Band gap, formation energy, effective hole mass and mean nearest-neighbour distance of crystals that contain strontium

We ran WC calculations in SIESTA for 13 crystals that contain strontium. The table shows the resulting band gap, formation energy, effective hole mass and mean nearest-neighbour distance. The band gaps here come from WC. They are usually smaller than measured values.

| crystal | structure | band gap (eV) | formation energy (eV/atom) | hole mass (mₑ) | mean nearest-neighbour distance (Å) |
|---|---|---|---|---|---|
| SrTi2PbO6 | P4mm | 1.8 | -2.9232 | 1.488 | 2.07 |
| SrCaPt3O8 | R3m | 0.7 | -1.5180 | 2.466 | 2.08 |
| SrLi4N2 | I4_1/amd | 0.9 | -0.6489 | 4.180 | 2.08 |
| Sr2Pt3O8 | R-3m | 0.5 | -1.5037 | 1.997 | 2.09 |
| Sr3HfTi2O9 | P-3m1 | 2.2 | -3.5394 | 1.153 | 2.12 |
| SrZnO2 | Cmcm | 2.2 | -2.2922 | 1.011 | 2.12 |
| Sr3ZrTi2O9 | P-3m1 | 2.1 | -3.4387 | 1.155 | 2.12 |
| BaSrZn2O4 | Amm2 | 2.2 | -2.2531 | 1.117 | 2.14 |
| SrZr2PbO6 | Cmmm | 2.9 | -3.1351 | 0.518 | 2.20 |
| SrO | rock salt | 3.2 | -2.9800 | 0.803 | 2.57 |
| Sr2CaSe3 | P-3m1 | 2.2 | -2.2048 | 0.391 | 3.03 |
| Sr2AsBr | R-3m | 1.4 | -1.7956 | 0.531 | 3.11 |
| Sr2CaTe3 | P-3m1 | 1.7 | -1.8032 | 0.315 | 3.23 |

Across the table, the effective hole mass ranges from 0.315 mₑ for Sr2CaTe3 to 4.180 mₑ for SrLi4N2. In most cases, the crystal with the larger effective hole mass has the smaller mean nearest-neighbour distance. Not all crystals follow this. SrCaPt3O8 has a larger effective hole mass than SrTi2PbO6, 2.466 mₑ against 1.488 mₑ. Its mean nearest-neighbour distance, 2.08 Å, is still larger than the 2.07 Å of SrTi2PbO6.